Listed below are the band gaps of 10 crystals with the zinc-blende structure, as calculated with PBE using FLEUR. The structures used here were obtained from a previous relaxation with PBEsol. The column for the mean atomic mass contains no calculated results, since this quantity is determined by the formula. The band gaps obtained with PBE are, as a rule, smaller than the measured ones.

| crystal | band gap (eV) | mean atomic mass (u) |
|---|---|---|
| InBi | 0.0 | 161.9 |
| TaGe | 0.0 | 126.8 |
| IrSi | 0.0 | 110.2 |
| ZnTe | 1.3 | 96.5 |
| MoP | 0.0 | 63.5 |
| MoC | 0.0 | 54.0 |
| MgSe | 2.7 | 51.6 |
| ZrC | 0.5 | 51.6 |
| AlP | 1.6 | 29.0 |
| BP | 1.2 | 20.9 |

The band gaps and mean atomic masses in the table are broadly anticorrelated: crystals with a larger band gap mostly show a lower mean atomic mass. Counter to this tendency, the mean atomic mass of MgSe (51.6 u) is higher than that of BP (20.9 u), even though the band gap of MgSe is larger (2.7 eV vs 1.2 eV).